### Mean nearest-neighbour distance and formation energy calculated for crystals of space group I4/mcm

For 15 crystals of space group I4/mcm, we calculated the mean nearest-neighbour distance and formation energy with SevenNet-0, using SevenNet. The results are collected in the table below. Unlike the other columns, the mean atomic mass is fixed by the formula and was not calculated.

| crystal | mean atomic mass (u) | mean nearest-neighbour distance (Å) | formation energy (eV/atom) |
|---|---|---|---|
| Tl2Au | 202 | 3.07 | -0.0411 |
| CoSn2 | 99 | 2.74 | -0.0968 |
| AlAu2 | 140 | 2.70 | -0.3219 |
| Pt3Ge | 164 | 2.59 | -0.3233 |
| RuPbO3 | 71 | 2.11 | -0.9811 |
| SnPbO3 | 75 | 2.20 | -1.4290 |
| Cs3ZnBr5 | 96 | 3.01 | -1.6636 |
| SrRuO3 | 47 | 2.12 | -1.7961 |
| AlBiO3 | 57 | 2.03 | -2.0912 |
| PbTiO3 | 61 | 2.13 | -2.3255 |
| YGaO3 | 41 | 2.04 | -2.6320 |
| MgTiO3 | 24 | 2.00 | -2.7397 |
| ScAlO3 | 24 | 1.93 | -3.1202 |
| YAlO3 | 33 | 1.98 | -3.3037 |
| LaAlO3 | 43 | 2.04 | -3.3436 |

Of all entries, Tl2Au shows the highest formation energy and LaAlO3 the lowest, at -0.0411 eV/atom and -3.3436 eV/atom respectively. In general, the mean atomic mass is higher where the formation energy is higher, with some exceptions. Compared with LaAlO3, MgTiO3 has a higher formation energy (-2.7397 eV/atom versus -3.3436 eV/atom) but a mean atomic mass that is lower (24 u versus 43 u), contrary to the general tendency. A mean formation energy of -2.3762 eV/atom is found for the 10 crystals that contain oxygen, compared with -0.4893 eV/atom for the rest. In the series ScAlO3 -3.1202 eV/atom, YAlO3 -3.3037 eV/atom, LaAlO3 -3.3436 eV/atom, only one element changes, moving down a group of the periodic table, and the formation energy falls at each step.